This memo reports the change in volume per atom and substitution energy of 11 point defects in crystals that contain lanthanum. All values were calculated with PET-OMat-S using UPET 0.3.1.

\begin{tabular}{lrrrr}
\hline
crystal & crystal structure & defect & change in volume (\%) & substitution energy (eV) \\
\hline
La2SeO2 & P-3m1 & Hf-doped, cell of 30 atoms & -2.25 & 1.71 \\
LaSn3 & Cu3Au type & As-doped, cell of 32 atoms & -0.80 & -0.02 \\
LaMg4Si3 & P4/mmm & Sb-doped, cell of 32 atoms & 2.21 & 0.09 \\
LaCu4Pd & R3m & In-doped, cell of 24 atoms & 2.37 & 1.51 \\
La2TiZnO6 & R-3 & Hf-doped, cell of 30 atoms & 0.58 & 1.11 \\
LaGa3Cu & I4mm & Ag-doped, cell of 25 atoms & 1.73 & 0.31 \\
LaCuSO & P4/nmm & Te-doped, cell of 32 atoms & 2.73 & 0.83 \\
LaCoCuSi2 & I-4m2 & Ni-doped, cell of 25 atoms & 0.05 & -0.45 \\
LaCuSeO & P4/nmm & As-doped, cell of 32 atoms & 0.07 & 1.04 \\
LaAuPb & P6\_3mc & Y-doped, cell of 24 atoms & -1.06 & 0.31 \\
LaB6 & Pm-3m & Ba-doped, cell of 56 atoms & 1.01 & 1.04 \\
\hline
\end{tabular}

At 1.71 eV, the substitution energy of Hf-doped La2SeO2 is the highest in this set. That of Ni-doped LaCoCuSi2, at -0.45 eV, is the lowest. From these data, no systematic connection between change in volume per atom and substitution energy can be identified. The defects are treated as neutral, and the energies are referenced to the pure elements as the source and sink of atoms.